**Table of elastic constant C11, maximum zone-centre phonon frequency without LO shift and Debye temperature, crystals that contain bismuth**

This entry records calculated elastic constant C11, maximum zone-centre phonon frequency without LO shift and Debye temperature for 19 crystals that contain bismuth. All values were obtained with PET-OMat-S as implemented in UPET.

| crystal | structure | C11 (GPa) | max. phonon at Γ, no LO shift (cm⁻¹) | elastic Debye temperature (K) |
|---|---|---|---|---|
| LaPtBi | half-Heusler | 136.81 | 127.66 | 197 |
| AlPd6BBi | P-6 | 159.57 | 388.63 | 228 |
| Ni2Bi3 | P-3m1 | 81.99 | 147.00 | 112 |
| Ru4BiP | P4mm | 189.86 | 459.21 | 243 |
| NbFeBi | half-Heusler | 306.68 | 243.12 | 315 |
| InCuAuBi | P3m1 | 88.52 | 185.64 | 154 |
| InCuSnBi | P3m1 | 56.76 | 134.03 | 119 |
| ScRuBi2O6 | R3 | 201.10 | 611.57 | 328 |
| TiCoBi | half-Heusler | 230.19 | 228.69 | 311 |
| LaInRh2Bi | I4mm | 89.66 | 209.62 | 160 |
| ThBi | CsCl type | 95.27 | 94.56 | 144 |
| Ga2InBi3 | I-4m2 | 57.41 | 169.99 | 152 |
| Mn3GaFe3Bi | P-6m2 | 116.89 | 253.90 | 290 |
| Cs4NbBiCl12 | R-3m | 10.28 | 343.28 | 91 |
| PtBi | NiAs type | 140.89 | 155.18 | 171 |
| Bi2TeSe | R-3m | 86.33 | 123.27 | 143 |
| AlFeBi2O6 | R3 | 243.75 | 665.32 | 379 |
| NaBiSeS | R3m | 76.66 | 217.75 | 225 |
| SrZrBi2 | R-3m | 66.25 | 147.10 | 158 |

There is a general tendency for the elastic constant C11 to be higher in crystals whose Debye temperature is higher. The tendency does not hold for NaBiSeS and ThBi. Although the Debye temperature of NaBiSeS is higher (225 K, compared with 144 K), its elastic constant C11 of 76.66 GPa is lower than the 95.27 GPa of ThBi.